Substitution energy, density of states near the Fermi level and distance to the site's neighbours for point defects in crystals that contain molybdenum

Each row holds one of 9 point defects in crystals that contain molybdenum. The columns give the substitution energy, density of states near the Fermi level and distance to the site's neighbours, calculated with r2SCAN in the unnamed plane-wave code.

```
crystal    crystal structure                                                               defect  substitution energy (eV)  DOS within 0.4 eV of the Fermi level (states/eV per atom)  mean distance to neighbours (Å)
Ir3Mo               P6_3/mmc                                           Cu-doped, cell of 24 atoms                     1.055                                                      0.621                            2.720
Mo3Ge                  Pm-3n                                           Nb-doped, cell of 32 atoms                    -0.570                                                      0.477                            2.880
MoP2                  Cmc2_1                                           Br-doped, cell of 36 atoms                     2.329                                                      0.202                            2.434
MoN                   P6_3mc                                           Zn-doped, cell of 48 atoms                     1.545                                                      0.367                            2.171
Nb4WMo3               P4/mmm                                           Ta-doped, cell of 32 atoms                     0.291                                                      0.739                            2.820
Ti3MoSi4                Pmmm  Fe-doped, −1.5% biaxial strain in the (010) plane, cell of 32 atoms                     0.499                                                      0.573                            2.689
MoAs                P6_3/mmc                                            W-doped, cell of 32 atoms                     0.792                                                      0.450                            2.557
TaMoN2                 P-3m1                                           Sn-doped, cell of 32 atoms                     4.395                                                      0.382                            2.369
Al6CuIrMo               I4mm                                           Au-doped, cell of 36 atoms                    -0.774                                                      0.425                            2.610
```

As a rule, a larger distance to the site's neighbours comes with a higher density of states near the Fermi level. The trend is clear but not strict. Against the trend, the density of states near the Fermi level of Nb-doped Mo3Ge is lower than that of Cu-doped Ir3Mo, at 0.477 states/eV per atom against 0.621 states/eV per atom. This holds although the distance to the site's neighbours of Nb-doped Mo3Ge is larger, at 2.880 Å against 2.720 Å. The density of states near the Fermi level ranges from 0.202 states/eV per atom for Br-doped MoP2 to 0.739 states/eV per atom for Ta-doped Nb4WMo3.

All defects are neutral. Their energies refer to atoms exchanged with the pure elements.